### Table of change in volume per atom, distance to the site's neighbours and maximum gap near the Fermi level for point defects in crystals that contain oxygen

This table contains calculated change in volume per atom, distance to the site's neighbours and maximum gap near the Fermi level for 8 point defects in crystals that contain oxygen. Method: PBEsol. Code: Quantum ESPRESSO.

| crystal | crystal structure | defect | change in volume (%) | mean distance to neighbours (Å) | max. gap near the Fermi level (eV) |
|---|---|---|---|---|---|
| SrTiO3 | P4/mmm | 5.56% N, +1% biaxial strain in the (001) plane | 0.589 | 1.9452 | 1.09 |
| SrTi2PbO6 | Pmm2 | 16.7% N | 13.476 | 2.0578 | 0.84 |
| KScO2 | R-3m | 14.3% Hf | 0.545 | 2.1126 | 3.74 |
| AlGa3O6 | R3 | 8.33% Sn | 3.256 | 2.1186 | 2.87 |
| KLaO2 | R-3m | 25% Zr | -6.479 | 2.1596 | 2.96 |
| NaO | P-62m | F-doped, cell of 36 atoms | 1.999 | 2.2194 | 2.15 |
| LaAlO3 | R-3c | 25% Sr | -0.267 | 2.6892 | 3.77 |
| SrZrO3 | Pnma | Ba-doped, cell of 40 atoms | 0.998 | 2.7915 | 3.68 |

Crystals with a larger maximum gap near the Fermi level tend to have a smaller change in volume per atom. An exception is KScO2 with 14.3% Hf: its maximum gap near the Fermi level is larger than that of KLaO2 with 25% Zr (3.74 eV against 2.96 eV), yet its change in volume per atom is larger (0.545 % against -6.479 %). Within the table, the 3 crystals that contain strontium show a mean maximum gap near the Fermi level of 1.87 eV, compared with 3.10 eV for those that do not.